**Elastic constant C33, Poisson's ratio, longitudinal speed of sound and transverse speed of sound for a set of crystals of space group P3m1 that contain sulfur**

For 10 crystals of space group P3m1 that contain sulfur, the elastic constant C33, Poisson's ratio, longitudinal speed of sound and transverse speed of sound were calculated with Stillinger-Weber, using LAMMPS 22 Jul 2025, and are given in the following table.

| crystal | C33 (GPa) | Poisson's ratio | longitudinal speed of sound (km/s) | transverse speed of sound (km/s) |
|---|---|---|---|---|
| Cd5HgTe3S3 | 91.7 | 0.29 | 3.73 | 2.02 |
| Zn6Te3Se2S | 117.4 | 0.32 | 4.91 | 2.52 |
| Zn3Hg3Te5S | 81.3 | 0.35 | 3.17 | 1.52 |
| Zn5CdSe2S4 | 138.4 | 0.32 | 5.20 | 2.69 |
| Zn6TeSeS4 | 134.0 | 0.34 | 5.67 | 2.78 |
| Cd6TeSeS4 | 108.8 | 0.25 | 4.41 | 2.55 |
| Zn3Hg3Se2S4 | 117.5 | 0.34 | 4.16 | 2.07 |
| Hg6TeSeS4 | 94.0 | 0.35 | 3.29 | 1.58 |
| Zn2Cd4TeS5 | 124.9 | 0.28 | 5.04 | 2.80 |
| Hg4SeS3 | 100.2 | 0.34 | 3.46 | 1.70 |

The highest elastic constant C33 in the table belongs to Zn5CdSe2S4, with 138.4 GPa, and the lowest to Zn3Hg3Te5S, with 81.3 GPa. Crystals with a higher elastic constant C33 tend to have a higher longitudinal speed of sound as well. Of Zn5CdSe2S4 and Zn6TeSeS4, it is Zn5CdSe2S4 that has the higher elastic constant C33 (138.4 GPa, against 134.0 GPa for Zn6TeSeS4). Its longitudinal speed of sound, however, is lower: 5.20 km/s against 5.67 km/s. The 5 crystals that contain mercury have a mean elastic constant C33 of 96.9 GPa. For the remaining crystals the mean is 124.7 GPa.